Mean nearest-neighbour distance and longitudinal speed of sound of crystals of three elements

I ran MACE-MPA-0 calculations in MACE 0.3.16 for 13 crystals of three elements, and the table gives the resulting mean nearest-neighbour distance and longitudinal speed of sound.

| crystal | structure | mean nearest-neighbour distance (Å) | longitudinal speed of sound (km/s) |
|---|---|---|---|
| CsNaI2 | P-3m1 | 3.49 | 2.202 |
| Pb6SeS5 | C2/m | 3.00 | 3.310 |
| MgCdSe2 | P-3m1 | 2.80 | 4.022 |
| ZrCu2Hg | Heusler | 2.78 | 4.189 |
| Ni2CuIr | Pmmm | 2.58 | 5.051 |
| Al4CoPd4 | Cm | 2.53 | 5.116 |
| MnNi6Pt | Pmm2 | 2.53 | 5.261 |
| NiCuRu2 | P3m1 | 2.56 | 5.729 |
| Co8BC3 | C2/m | 1.89 | 5.830 |
| TiMoN | I-4m2 | 2.09 | 6.585 |
| Hf4VC5 | I4/mmm | 2.21 | 6.677 |
| Fe3NiB4 | Imm2 | 1.95 | 7.731 |
| Ti2N2O | Cc | 1.90 | 8.595 |

In terms of mean nearest-neighbour distance, CsNaI2 was at the top with 3.49 Å and Co8BC3 at the bottom with 1.89 Å. Crystals with a higher longitudinal speed of sound mostly had a smaller mean nearest-neighbour distance. Hf4VC5 and Co8BC3 did not fit this. The longitudinal speed of sound of Hf4VC5 was higher (6.677 km/s against 5.830 km/s), but its mean nearest-neighbour distance was larger, 2.21 Å against 1.89 Å.